For 9 single layers, we collect here the electron affinity, minimum direct gap and ionisation energy as obtained from SCAN calculations carried out in GPAW 26.7.0. All calculations start from crystal structures that were first relaxed with rev-vdW-DF2.

| crystal | electron affinity (eV) | minimum direct gap (eV) | ionisation energy (eV) |
|---|---|---|---|
| BSb | 4.19 | 0.46 | 4.7 |
| BN | 0.84 | 5.26 | 6.1 |
| WTe2 | 3.59 | 1.19 | 4.8 |
| Ge2SeS | 3.32 | 1.57 | 4.8 |
| GeSe | 3.39 | 1.25 | 4.6 |
| InBr | 2.45 | 2.93 | 5.3 |
| PtSnSe4 | 4.66 | 1.52 | 5.8 |
| GeSnSe2 | 3.96 | 1.34 | 4.9 |
| MoTe2 | 3.76 | 1.21 | 5.0 |

In most cases, a crystal with a higher ionisation energy than another also has a larger minimum direct gap. Among the departures from this tendency is MoTe2. Its ionisation energy of 5.0 eV exceeds the 4.8 eV of Ge2SeS, whereas its minimum direct gap (1.21 eV) is smaller than the 1.57 eV found for Ge2SeS. Of all entries, BN shows the largest minimum direct gap and BSb the smallest.